## Density of states near the Fermi level and volume per atom across crystals of space group P-6m2

This page lists the density of states near the Fermi level and volume per atom of 9 crystals of space group P-6m2. I calculated all values with PBE in VASP.

```
crystal     DOS within 0.2 eV of the Fermi level (states/eV per atom)  volume per atom (Å³)
Sc2TaAsN4                                                        0.08                  11.4
LiZnB2                                                           0.15                  10.4
Mg6GaSb                                                          0.41                  21.8
BaLaZn2Ge2                                                       0.44                  25.8
InNi4Si                                                          0.61                  12.6
Zr4ZnAlC2                                                        0.65                  17.3
NiMo5                                                            1.16                  15.2
KGeAsCl2                                                         1.17                  30.3
KBa6Sc                                                           2.00                  56.4
```

The largest volume per atom in the table belongs to KBa6Sc (56.4 Å³), the smallest to LiZnB2 (10.4 Å³). Crystals with a higher density of states near the Fermi level mostly have a larger volume per atom as well, though not in every case. NiMo5 does not fit the trend. Compared with BaLaZn2Ge2, its density of states near the Fermi level is higher (1.16 states/eV per atom against 0.44 states/eV per atom), while its volume per atom is smaller (15.2 Å³ against 25.8 Å³).